The data set covers 6 gallium-doped crystals that contain antimony. For each crystal it gives gap between filled and empty levels and substitution energy, calculated with PBEsol using GPAW.

| crystal | crystal structure | defect | gap between filled and empty levels (eV) | substitution energy (eV) |
|---|---|---|---|---|
| ScBi2SbTe6 | – | Ga-doped, sheet, cell of 20 atoms | 0.68 | 0.32 |
| AlSb | zinc blende | Ga-doped, cell of 32 atoms | 1.00 | 0.00 |
| InAlSb2 | P-4m2 | Ga-doped, −2.25% biaxial strain in the (001) plane, cell of 32 atoms | 0.43 | 0.02 |
| Al2SbAs | C222 | Ga-doped, cell of 24 atoms | 0.96 | 0.13 |
| LiZnSb | P6_3mc | Ga-doped, cell of 24 atoms | 0.00 | 0.68 |
| ZnSnSb2 | I-42d | Ga-doped, cell of 32 atoms | 0.00 | -0.14 |

The substitution energy ranges from -0.14 eV for Ga-doped ZnSnSb2 to 0.68 eV for Ga-doped LiZnSb. Knowing the gap between filled and empty levels of a crystal here says little about its substitution energy.